# Results for crystals that contain rubidium: band gap, formation energy and effective electron mass

The following 9 crystals that contain rubidium were calculated with PBE. The program was VASP 6.6.1. The table shows their band gap, formation energy and effective electron mass.

| crystal | structure | band gap (eV) | formation energy (eV/atom) | electron mass (mₑ) |
|---|---|---|---|---|
| CsRbPdBiAs | Amm2 | 0.53 | -0.45 | 0.25 |
| Rb2PtC2 | P-3m1 | 1.08 | -0.13 | 0.29 |
| Cs4RbF5 | C2/m | 5.29 | -2.65 | 0.43 |
| CsRbSnI4Br2 | Cm | 0.70 | -1.12 | 0.44 |
| RbZn2BBr2O3 | R32 | 3.62 | -1.79 | 0.44 |
| RbKCd2F6 | Fm-3m | 3.10 | -2.43 | 0.44 |
| Rb6PbO5 | I4mm | 1.15 | -1.06 | 0.45 |
| RbLaZr2O6 | P4/mmm | 2.97 | -3.19 | 0.60 |
| Rb3CuO2 | R-3c | 1.43 | -1.00 | 0.66 |

Of all entries, Cs4RbF5 has the largest band gap (5.29 eV). At the other end stands CsRbPdBiAs, with 0.53 eV. Crystals with a higher formation energy tend to have a smaller band gap. The rule is not strict. RbZn2BBr2O3 is an exception. Its formation energy is higher than that of RbLaZr2O6 (-1.79 eV/atom against -3.19 eV/atom). Yet its band gap, 3.62 eV, is larger than that of RbLaZr2O6, 2.97 eV.